# Calculated band gap and volume per atom for crystals of space group I-4

Calculations with revPBE in SIESTA 5.4.2 gave the band gap and volume per atom of 10 crystals of space group I-4, which are collected in the table. Unlike the other columns, the mean atomic mass was not calculated but derived from the formula. Band gaps from revPBE generally come out smaller than experiment.

```
crystal	band gap (eV)	volume per atom (Å³)	mean atomic mass (u)
Si5GeN8	3.45	10.222	23
ZrHfGe2O8	3.63	10.920	45
SnCO4	2.44	13.441	32
SnSiO4	3.04	18.065	35
GeSnO4	2.55	19.723	43
ZrZnCu2S4	1.14	21.161	51
Cu2ZnSnS4	0.15	21.427	55
Ga2CdSe4	1.37	28.408	81
GaInCdSe4	1.17	29.815	88
In2CdSe4	1.04	31.807	94
```

- Of all entries, In2CdSe4 has the largest volume per atom (31.807 Å³) and Si5GeN8 the smallest (10.222 Å³).
- The data show that a larger volume per atom is usually found alongside a higher mean atomic mass.
- Against the tendency, ZrHfGe2O8 shows a higher mean atomic mass than SnSiO4 (45 u against 35 u) together with a smaller volume per atom (10.920 Å³ against 18.065 Å³).
- Averaged over the 3 crystals that contain cadmium, the volume per atom is 30.010 Å³, against 16.423 Å³ for the remaining crystals.